### Gap between filled and empty levels and defect formation energy of point defects in crystals that contain titanium

All of the numbers in the following table come from calculations with r2SCAN, run in the unnamed code. They give the gap between filled and empty levels and defect formation energy of 9 point defects in crystals that contain titanium.

```
crystal     crystal structure                                                                 defect  gap between filled and empty levels (eV)  defect formation energy (eV)
ZrHfTiGeO8                I-4                                    Zr-on-Ge antisite, cell of 60 atoms                                       3.7                        −4.677
ZrHfTi2O8                  Cm                             Ti vacancy (site 1 of 2), cell of 35 atoms                                       0.7                        16.791
BaTiAg2S4                I222                                           Ti vacancy, cell of 31 atoms                                       0.5                         7.172
TiPBr                       –                              P-on-Ti antisite, sheet, cell of 36 atoms                                       0.2                         2.239
TiSiC2                     Cm                             Ti vacancy (site 5 of 5), cell of 39 atoms                                       0.6                         5.687
TiS3                        –                                    Ti vacancy, sheet, cell of 31 atoms                                       0.0                         2.599
ZrTi3O8                  Pmm2                              O vacancy (site 5 of 6), cell of 47 atoms                                       0.0                         5.910
Ti2SiGeO8                  C2                              O vacancy (site 2 of 4), cell of 23 atoms                                       3.0                         5.738
TiPtGe                    R3m  Ti vacancy, −0.5% biaxial strain in the (111) plane, cell of 23 atoms                                       0.0                         4.470
```

Looking only at the defect formation energy, we could hardly tell the Ti vacancy in TiSiC2 (5.687 eV) from the O vacancy in Ti2SiGeO8 (5.738 eV). Their gap between filled and empty levels, on the other hand, is clearly different, with 0.6 eV and 3.0 eV. It is worth checking whether the defect formation energy and the gap between filled and empty levels are related, but in this table there is no clear connection between them. Among the crystals listed, 3 contain germanium. Their gap between filled and empty levels averages 2.2 eV, compared with 0.3 eV for the others. The defect energies shown are for neutral defects, with atoms exchanged with the pure elements.